We calculated the layer spacing and net spin moment per atom for 9 sheets that contain bromine and collected the results in the table below. The method was rVV10, and the program was the unnamed code.

```
crystal         form  layer spacing (Å)  net moment per atom (μB)
GaNiS2Br2   2 layers             7.5694                      0.02
CrCuBr4     2 layers             5.9824                      0.50
CrCoS2Br2   2 layers             7.9030                      0.50
NiBr2       2 layers             6.0778                      0.67
CdFeBr4     2 layers             6.2076                      0.67
MnFePBr     4 layers             5.8629                      0.98
CrSBr       2 layers             7.9734                      1.00
MnNiBr2Cl2  2 layers             6.0758                      1.17
FeBr2       4 layers             6.1893                      1.33
```

Looking down the layer spacing column, we found the largest value for CrSBr (7.9734 Å) and the smallest for MnFePBr (5.8629 Å). In this set of crystals, the layer spacing told us little about the net spin moment per atom. We saw no clear pattern between them. A close look at CdFeBr4 and FeBr2 was useful. Their layer spacing was almost equal, 6.2076 Å and 6.1893 Å, yet the net spin moment per atom was 0.67 μB for CdFeBr4 and 1.33 μB for FeBr2. It was also useful to average by group. For the 3 crystals that contain sulfur, the mean layer spacing came to 7.8153 Å, compared with 6.0660 Å for the remaining crystals.